# Band gaps for a set of crystals of space group P-62m

This section reports band gaps of 9 crystals of space group P-62m, computed with r2SCAN+rVV10 in VASP. Structures were taken from a prior relaxation with PBEsol. The column of mean atomic mass is included for reference and is determined by composition alone.

| crystal | mean atomic mass (u) | band gap (eV) |
|---|---|---|
| Pd2Ge | 95.2 | 0.0 |
| CsO | 74.5 | 2.2 |
| MnPdSi | 63.1 | 0.0 |
| NbMnSi | 58.6 | 0.0 |
| BaLiP | 58.4 | 1.0 |
| RbO | 50.7 | 2.5 |
| KO | 27.5 | 2.7 |
| NaO | 19.5 | 2.5 |
| LiO | 11.5 | 2.6 |

In the series LiO 2.6 eV, NaO 2.5 eV, KO 2.7 eV, RbO 2.5 eV, CsO 2.2 eV, where one element changes down its group, the band gap does not change monotonically. In general, the band gap is smaller where the mean atomic mass is higher. The relation is a tendency, not a rule. CsO and NbMnSi do not follow this tendency. CsO has the higher mean atomic mass (74.5 u against 58.6 u), but its band gap (2.2 eV) is larger than that of NbMnSi (0.0 eV). For the 5 crystals in the table that contain oxygen, the band gap averages 2.5 eV. The remaining crystals average 0.2 eV.